The following table holds the Fermi velocity, degree of spin polarisation near the Fermi level and net spin moment per atom of 6 crystals of two elements. The values come from calculations in VASP 6.6.1 with v2-sregTM. All calculations start from structures relaxed earlier with PBEsol.

| crystal | mean Fermi velocity (×10⁵ m/s) | degree of spin polarisation (%) | net moment per atom (μB) |
|---|---|---|---|
| MnNi (CsCl type) | 3.12 | 63 | 2.2 |
| FeCo3 (Cu3Au type) | 4.04 | 60 | 1.9 |
| FeSe (NiAs type) | 2.97 | 37 | 1.0 |
| AlCo3 (Cu3Au type) | 2.73 | 74 | 1.0 |
| TiCu (Pmma) | 3.04 | 0 | 0.2 |
| VPd3 (I4/mmm) | 3.23 | 29 | 0.2 |

The net spin moment per atom and the degree of spin polarisation near the Fermi level tend to rise together: where the net spin moment per atom is larger, the degree of spin polarisation near the Fermi level is mostly higher as well. FeCo3 and AlCo3 depart from this tendency. The net spin moment per atom of FeCo3 is larger (1.9 μB against 1.0 μB), but its degree of spin polarisation near the Fermi level is lower (60 % against 74 %).